Calculations with CP2K 2026.2 at the optB88-vdW level have now been completed for 9 crystals that contain selenium, and the table gives their mean nearest-neighbour distance, density and Fermi velocity. The column of mean atomic masses follows from each formula and needs no calculation.

```
crystal  structure  mean nearest-neighbour distance (Å)  density (g/cm³)  mean atomic mass (u)  mean Fermi velocity (×10⁵ m/s)
HgSe     rock salt                                2.919            9.332                139.78                            5.78
GeTeSe        P3m1                                2.853            5.934                 93.07                            9.02
GaSe     rock salt                                2.790            5.682                 74.35                            8.90
ZrTeSe        P3m1                                2.779            5.696                 99.27                            3.44
NbSe2          R3m                                2.634            6.029                 83.62                            2.18
GeSe2    CdI2 type                                2.625            5.337                 76.86                            2.99
TaSe2    CdI2 type                                2.617            8.227                112.96                            4.76
CuSbSe2        R3m                                2.542            5.272                 85.81                            3.75
NbSeS          R3m                                2.540            5.270                 67.98                            2.08
```

In general, the mean nearest-neighbour distance is larger where the Fermi velocity is higher, with some exceptions. For CuSbSe2 and NbSe2, things go the other way: CuSbSe2 leads in Fermi velocity with 3.75 ×10⁵ m/s against 2.18 ×10⁵ m/s, but its mean nearest-neighbour distance is smaller, at 2.542 Å compared with 2.634 Å. TaSe2 and ZrTeSe also go against the tendency. Although the Fermi velocity of TaSe2 is higher (4.76 ×10⁵ m/s against 3.44 ×10⁵ m/s), its mean nearest-neighbour distance of 2.617 Å is smaller than the 2.779 Å found for ZrTeSe. At 9.02 ×10⁵ m/s, the Fermi velocity of GeTeSe is the highest in the set, while NbSeS comes lowest with 2.08 ×10⁵ m/s.